For 16 sheets that contain sulfur we compute the band gap and layer spacing with PBE+D3(BJ) in GPAW 26.7.0. The table gives the values.

```
crystal                             form  band gap (eV)  layer spacing (Å)
Mo4Te5S3                        2 layers          0.000              13.44
Bi2Se2S                         2 layers          0.519               9.41
AlBiS3                          2 layers          0.339               9.41
HfTeS             turned 180°, Te over S          0.000               6.86
Hf3Te3Se2S                      2 layers          0.000               6.37
Hf4Te4SeS3                      2 layers          0.000               6.31
WSeS               turned 180°, S over W          1.011               6.25
TaBiSe2S2                       2 layers          0.000               6.10
SnSeS            turned 180°, Se over Sn          0.686               5.99
TaS2        turned 180°, S over a hollow          0.000               5.89
SnS2              turned 180°, S over Sn          1.463               5.86
GeSeS               parallel, Se over Se          0.000               5.84
TiS2                 parallel, S over Ti          0.000               5.82
ZrPtSe2S2                       2 layers          0.215               5.82
TiSnS4                          2 layers          0.000               5.68
Cu2TeS                          2 layers          0.000               5.55
```

In this table the band gap and the layer spacing show no clear relation. Mo4Te5S3 has the largest layer spacing in the table (13.44 Å), and Cu2TeS has the smallest layer spacing (5.55 Å).